**Table of bulk modulus, shear modulus and mean nearest-neighbour distance for crystals of space group Pmn2_1**

The table below lists the bulk modulus, shear modulus and mean nearest-neighbour distance of 16 crystals of space group Pmn2_1, which we calculate with SevenNet-l3i5 in SevenNet.

```
crystal,bulk modulus (GPa),shear modulus (GPa),mean nearest-neighbour distance (Å)
TiSiO4,223,129.93,1.8343
HfTiN,187,86.35,2.1473
MnFeCo2P2,133,59.68,2.2190
MnCo2MoP2,194,58.12,2.2687
CoPtSi2,166,43.91,2.3340
NiPtSiGe,149,38.84,2.3974
NiPdGe2,131,30.38,2.4316
NiIrGe2,152,38.78,2.4336
Si2Ge3Sn,66,28.90,2.4455
MnCdS2,58,12.41,2.4512
ZrNiSi2,133,38.75,2.4713
PdPtSiGe,135,29.17,2.4823
FeBiBr,60,26.15,2.5319
ZrTiSi2,143,76.39,2.5480
Cu2HgSiTe4,44,16.96,2.6094
NiCuAgSn,109,26.45,2.6250
```

The bulk modulus ranges from 44 GPa for Cu2HgSiTe4 to 223 GPa for TiSiO4. In most cases, a higher bulk modulus goes together with a higher shear modulus. The tendency does not hold for NiIrGe2 and MnFeCo2P2. With 152 GPa against 133 GPa, NiIrGe2 has the higher bulk modulus, yet its shear modulus (38.78 GPa) is lower than that of MnFeCo2P2 (59.68 GPa). CoPtSi2 and ZrTiSi2 likewise go against it. With 166 GPa, CoPtSi2 has a higher bulk modulus than ZrTiSi2 with 143 GPa, yet the shear modulus of CoPtSi2 (43.91 GPa) is lower than that of ZrTiSi2 (76.39 GPa). The 3 crystals that contain titanium have a mean bulk modulus of 184 GPa, the others one of 118 GPa. The calculations do not establish that each crystal can be made, and a few of them exist only on paper.